## A table of point defects in crystals that contain gallium with their change in volume per atom and distance to the site's neighbours

Here we collect 12 point defects in crystals that contain gallium together with their change in volume per atom and distance to the site's neighbours. Every value was calculated with r2SCAN, using VASP.

<table>
<tr><th>crystal</th><th>crystal structure</th><th>defect</th><th>change in volume (%)</th><th>mean distance to neighbours (Å)</th></tr>
<tr><td>Nb3Ga</td><td>Pm-3n</td><td>W-doped, cell of 32 atoms</td><td>−0.499</td><td>2.97</td></tr>
<tr><td>GaBAsP</td><td>R3m</td><td>Si-doped, cell of 28 atoms</td><td>−1.246</td><td>2.21</td></tr>
<tr><td>Li3AlGa2O6</td><td>C2/m</td><td>Pb-doped, cell of 48 atoms</td><td>8.485</td><td>2.40</td></tr>
<tr><td>MgGa2SnAs4</td><td>I-42m</td><td>Tl-doped, cell of 32 atoms</td><td>1.811</td><td>2.68</td></tr>
<tr><td>Al4GaB3P8</td><td>Cm</td><td>12.5% Si</td><td>0.428</td><td>2.24</td></tr>
<tr><td>Ga2Au</td><td>antifluorite</td><td>Sn-doped, cell of 24 atoms</td><td>1.891</td><td>2.73</td></tr>
<tr><td>AlGa2PN2</td><td>Cm</td><td>25% Hg</td><td>4.716</td><td>2.31</td></tr>
<tr><td>Ga2In2Sb3As</td><td>Cm</td><td>Cd-doped, cell of 32 atoms</td><td>0.461</td><td>2.76</td></tr>
<tr><td>GaIn3As4</td><td>R3m</td><td>Pb-doped, cell of 32 atoms</td><td>2.640</td><td>2.78</td></tr>
<tr><td>GaInTe2</td><td>I4/mcm</td><td>Si-doped, cell of 32 atoms</td><td>0.501</td><td>2.56</td></tr>
<tr><td>GaSb</td><td>zinc blende</td><td>Ru-doped, cell of 32 atoms</td><td>−0.492</td><td>2.55</td></tr>
<tr><td>AlGa2InAs4</td><td>Pm</td><td>Hg-doped, cell of 32 atoms</td><td>1.200</td><td>2.62</td></tr>
</table>

The distance to the site's neighbours is largest for W-doped Nb3Ga, at 2.97 Å, and smallest for Si-doped GaBAsP, at 2.21 Å. For these crystals, the change in volume per atom does not rise or fall in any regular way with the distance to the site's neighbours. The 3 crystals that contain phosphorus have a mean distance to the site's neighbours of 2.25 Å, the others one of 2.67 Å.